**Density, mean nearest-neighbour distance and minimum direct gap of crystals that contain indium**

We ran rev-vdW-DF2 calculations in CP2K for 11 crystals that contain indium, and the table gives their density, mean nearest-neighbour distance and minimum direct gap. The mean atomic mass is fixed by the chemical formula rather than computed.

| crystal | structure | mean atomic mass (u) | density (g/cm³) | mean nearest-neighbour distance (Å) | minimum direct gap (eV) |
|---|---|---|---|---|---|
| InTe | P6_3/mmc | 121.21 | 5.4 | 2.8526 | 0.16 |
| In2Sb2Te3Se3 | Cm | 109.29 | 6.1 | 2.8461 | 0.32 |
| InSe | P6_3/mmc | 96.90 | 5.3 | 2.6883 | 0.19 |
| AlIn2As2P | Imm2 | 72.91 | 4.6 | 2.5006 | 0.28 |
| InCo3SnS2 | R-3m | 67.78 | 7.1 | 2.3199 | 0.39 |
| GaInP2 | P-4m2 | 61.62 | 4.4 | 2.4475 | 0.61 |
| YIn2N3 | Immm | 60.09 | 7.3 | 2.3547 | 0.43 |
| In2BP3 | I-4m2 | 55.56 | 4.4 | 2.3306 | 0.27 |
| GaInN2 | R-3m | 53.14 | 7.7 | 2.2313 | 0.35 |
| YSc2In2N5 | C2/m | 47.85 | 6.2 | 2.2820 | 1.48 |
| Al5InN6 | P3m1 | 27.81 | 4.0 | 1.9160 | 1.38 |

The densities do not follow the mean nearest-neighbour distances in any recognisable pattern. GaInN2 tops the table in density with 7.7 g/cm³, while Al5InN6 comes last with 4.0 g/cm³. Calculations of this kind do not show whether all of these crystals can be made, and some of them exist only on paper.